The maximum gap near the Fermi level, outward shift of the neighbours and defect formation energy of 15 point defects in crystals that contain copper were computed at the PBE level with VASP 6.6.1. The table below gives the results.

| crystal | crystal structure | defect | max. gap near the Fermi level (eV) | mean outward shift of neighbours (Å) | defect formation energy (eV) |
|---|---|---|---|---|---|
| ScInCu2O4 | P-3m1 | Sc-on-Cu antisite, −1% biaxial strain in the (0001) plane, cell of 32 atoms | 0.63 | 0.104 | -1.5 |
| Cu2O | Cmme | Cu vacancy (site 2 of 2), +2.4% biaxial strain in the (110) plane, cell of 23 atoms | 0.55 | -0.024 | -0.1 |
| CuBiSeO | P4/nmm | Cu vacancy, cell of 31 atoms | 0.41 | -0.022 | 0.1 |
| Cu3AgBr4 | P-42m | Cu-on-Ag antisite, −2% biaxial strain in the (001) plane, cell of 32 atoms | 0.37 | -0.198 | 0.2 |
| CuRhO2 | R-3m | Cu-on-Rh antisite, cell of 28 atoms | 0.69 | 0.026 | 0.3 |
| ScCuS2 | P3m1 | Cu vacancy, cell of 35 atoms | 1.02 | 0.017 | 0.5 |
| CuAgO | Cmme | Ag-on-Cu antisite, cell of 24 atoms | 0.23 | 0.226 | 0.6 |
| TaCu3Se4 | P-43m | Cu vacancy, cell of 31 atoms | 1.60 | 0.018 | 1.0 |
| GaCuO2 | P6_3/mmc | Cu vacancy, −1% biaxial strain in the (0001) plane, cell of 31 atoms | 1.20 | 0.053 | 1.0 |
| AlInCu2O4 | P-3m1 | Cu vacancy, cell of 31 atoms | 1.07 | 0.072 | 1.1 |
| CuScO2 | P6_3/mmc | Cu vacancy, cell of 31 atoms | 2.73 | 0.102 | 1.2 |
| AlCuSe2 | I-42d | Al-on-Cu antisite, cell of 32 atoms | 0.72 | 0.060 | 2.2 |
| NaCuO | I4/mmm | Na vacancy, cell of 35 atoms | 1.23 | 0.163 | 2.4 |
| LiCuO | C2/m | O vacancy (next to 3 Cu and 1 Li), cell of 23 atoms | 1.48 | -0.191 | 3.2 |
| ScAlCu2O4 | P-3m1 | O vacancy (next to 3 Al and 1 Cu), cell of 31 atoms | 1.81 | -0.093 | 5.3 |

No clear relation between the defect formation energy and the outward shift of the neighbours appeared in this table. The Ag-on-Cu antisite in CuAgO had the largest outward shift of the neighbours, at 0.226 Å, and the Cu-on-Ag antisite in Cu3AgBr4 the smallest, at -0.198 Å.